We report the work function and density of states near the Fermi level of 7 films with (001) faces. All values were computed with RPBE in GPAW 26.7.0. All structures had been relaxed with PBEsol before these calculations.

```
crystal        crystal structure                    film  work function (eV)  DOS within 0.2 eV of the Fermi level (states/eV per atom)
Co(001)                      fcc                  19.1 Å                 3.8                                                       1.12
NbPt2(001)                  Immm                   8.5 Å                 5.0                                                       1.11
PbBi(001)              rock salt                  16.0 Å                 3.9                                                       0.73
Ga2Fe5B3(001)                  –  7 Å, Ga at the surface                 4.1                                                       0.65
Ta3Mo2B5(001)                  –  8 Å, Mo at the surface                 3.9                                                       0.53
HfN(001)               rock salt                  11.3 Å                 2.1                                                       0.31
Au(001)                      fcc                  12.2 Å                 4.9                                                       0.26
```

Among these crystals, the density of states near the Fermi level is highest for Co(001) (1.12 states/eV per atom). It is lowest for Au(001) (0.26 states/eV per atom). The table gives no clear link between the work function and the density of states near the Fermi level.